Single layers, ionisation energy, band gap and electron affinity

For 8 single layers, the table gives the ionisation energy, band gap and electron affinity as calculated with r2SCAN+rVV10 in VASP. Before these calculations, the structures were relaxed with PBEsol.

| crystal | ionisation energy (eV) | band gap (eV) | electron affinity (eV) |
|---|---|---|---|
| HgGeCl6 | 7.810 | 2.953 | 4.9 |
| ZrHf2Ti2S10 | 6.399 | 0.867 | 5.5 |
| ZrHfS6 | 6.221 | 1.411 | 4.8 |
| BiSbS3 | 6.056 | 0.976 | 5.1 |
| BiSb3S6 | 6.007 | 0.935 | 5.1 |
| InS | 5.986 | 2.361 | 3.6 |
| GeSeS | 5.877 | 0.220 | 5.7 |
| PbO | 4.871 | 3.036 | 1.8 |

A larger band gap generally goes with a smaller electron affinity. An exception: HgGeCl6, with a larger band gap than ZrHfS6 (2.953 eV against 1.411 eV), has an electron affinity of 4.9 eV, which is larger than the 4.8 eV of ZrHfS6. Highest value of electron affinity: GeSeS, 5.7 eV. Lowest value: PbO, 1.8 eV.